## Ionisation energy, electron affinity and minimum direct gap for a set of films that contain antimony

For 8 films that contain antimony, we calculated the ionisation energy, electron affinity and minimum direct gap with HSE06 in VASP 6.6.1, and the results are collected in the table below. The crystal structures used here had previously been relaxed with PBEsol.

```
crystal            crystal structure                     film  ionisation energy (eV)  electron affinity (eV)  minimum direct gap (eV)
B2SbAs(11-20)                    R3m                    7.1 Å                   5.410                   4.358                    1.570
AlIn2Sb2As(11-20)               P3m1                    4.4 Å                   5.404                   3.439                    2.121
Ga3SbAs2(11-20)                 P3m1                    6.2 Å                   5.253                   4.553                    1.000
KSbO2(001)                      C2/c                    9.2 Å                   5.149                   2.167                    3.026
InAlSb2(11-20)                   R3m                    9.0 Å                   5.116                   3.778                    1.665
In3SbP2(100)                   I-4m2                    8.6 Å                   5.082                   3.692                    1.390
Ga3Sb2As(100)                  I-4m2                   10.6 Å                   4.909                   3.787                    1.123
In3SbAs2(110)                      –  13 Å, Sb at the surface                   4.855                   3.881                    0.974
```

There is a clear tendency for the electron affinity to be smaller in crystals whose minimum direct gap is larger. Exceptions do occur. B2SbAs(11-20) has a larger minimum direct gap than Ga3Sb2As(100) (1.570 eV against 1.123 eV), yet its electron affinity is larger (4.358 eV against 3.787 eV). At 4.553 eV, the electron affinity of Ga3SbAs2(11-20) is the largest in the table. That of KSbO2(001), 2.167 eV, is the smallest.